# Calculated density of states near the Fermi level, surface energy and work function of films that contain niobium

For 18 films that contain niobium, the density of states near the Fermi level, surface energy and work function were computed with PBEsol using VASP 6.6.1, and the results are given in the table.

\begin{tabular}{lrrrrr}
\hline
crystal & crystal structure & film & DOS within 0.2 eV of the Fermi level (states/eV per atom) & surface energy (J/m²) & work function (eV) \\
\hline
NbCo3(111) & Cu3Au type & 12.4 Å & 1.39 & 2.98 & 4.97 \\
NbW(010) & Cmme & 4.5 Å & 1.24 & 2.97 & 4.59 \\
NbMo(010) & Cmmm & 9.1 Å & 0.89 & 2.71 & 4.56 \\
TaNb3Ru4(010) & Cmmm & 11.9 Å & 0.87 & 3.16 & 4.48 \\
Nb2CS(11-20) & P6\_3/mmc & 6.5 Å & 0.80 & 2.23 & 4.08 \\
Nb2WCN2(010) & Amm2 & 4.4 Å & 0.77 & 3.24 & 4.13 \\
TiNbO4(010) & Cmmm & 6.8 Å & 0.68 & 0.63 & 4.19 \\
Nb2CN(11-20) & P-6m2 & 6.0 Å & 0.65 & 2.98 & 4.03 \\
Ta2Nb2C3(11-20) & R3m & 7.8 Å & 0.65 & 3.59 & 3.92 \\
Nb6C5N(10-10) & P-31m & 9.2 Å & 0.59 & 3.69 & 4.16 \\
TiNbAl2Ru4(11-20) & R-3m & 8.6 Å & 0.59 & 2.71 & 4.66 \\
TaNb3N4(100) & Imm2 & 7.3 Å & 0.55 & 3.26 & 4.23 \\
NbC(110) & rock salt & 7.9 Å & 0.53 & 3.44 & 3.87 \\
NbMoN2(11-20) & P-6m2 & 7.2 Å & 0.50 & 2.50 & 4.29 \\
Nb2CrCN2(001) & Immm & 18.4 Å & 0.48 & 2.02 & 3.49 \\
Ti3Nb2N5(110) & I4/mmm & 6.4 Å & 0.47 & 1.50 & 3.08 \\
TaNbC2(11-20) & P-6m2 & 7.6 Å & 0.40 & 2.74 & 3.88 \\
Ta2NbC3(001) & Cmcm & 4.4 Å & 0.35 & 1.95 & 3.41 \\
\hline
\end{tabular}

Crystals with a higher density of states near the Fermi level generally have a larger work function as well. Compared with TiNbAl2Ru4(11-20), Nb2CS(11-20) has a higher density of states near the Fermi level (0.80 states/eV per atom versus 0.59 states/eV per atom) but a smaller work function (4.08 eV versus 4.66 eV), contrary to the general pattern. In the case of Nb2CN(11-20) and NbMoN2(11-20), too, the expected relation does not hold. The density of states near the Fermi level of Nb2CN(11-20) is higher (0.65 states/eV per atom versus 0.50 states/eV per atom for NbMoN2(11-20)), but the work function of Nb2CN(11-20) is smaller (4.03 eV versus 4.29 eV). The highest density of states near the Fermi level belongs to NbCo3(111) (1.39 states/eV per atom), the lowest to Ta2NbC3(001) (0.35 states/eV per atom).